Crystals of space group P422: calculated lattice parameter c, formation energy and mean nearest-neighbour distance

The lattice parameter c, formation energy and mean nearest-neighbour distance given here for 8 crystals of space group P422 are results of r2SCAN calculations run in the unnamed plane-wave code. The mean atomic mass is not a result of the calculations but follows from the formula.

```
crystal,mean atomic mass (u),c (Å),formation energy (eV/atom),mean nearest-neighbour distance (Å)
NiPtRh2Pb8,176.4,5.813,-0.0676,2.8968
TaWTe8,138.6,6.874,-0.1028,2.8455
TaNbTe8,129.5,6.932,-0.3189,2.8932
Ta8B3C,124.3,4.905,-0.4888,2.4439
In8NiAg3,108.4,5.608,-0.0534,2.7935
In8Ni3Ag,100.2,5.554,-0.0952,2.7054
TaWSe8,99.7,6.343,-0.3669,2.6050
TaWS8,62.1,6.054,-0.4590,2.2742
```

Crystals with a higher mean atomic mass tend to have a larger mean nearest-neighbour distance. The tendency does not hold for Ta8B3C and In8Ni3Ag. Although Ta8B3C has a higher mean atomic mass, 124.3 u against 100.2 u, its mean nearest-neighbour distance of 2.4439 Å is smaller than the 2.7054 Å of In8Ni3Ag. The mean nearest-neighbour distance grows steadily along TaWS8 2.2742 Å, TaWSe8 2.6050 Å, TaWTe8 2.8455 Å, where one element moves down its group. Among these crystals, the mean nearest-neighbour distance is largest for NiPtRh2Pb8 (2.8968 Å) and smallest for TaWS8 (2.2742 Å).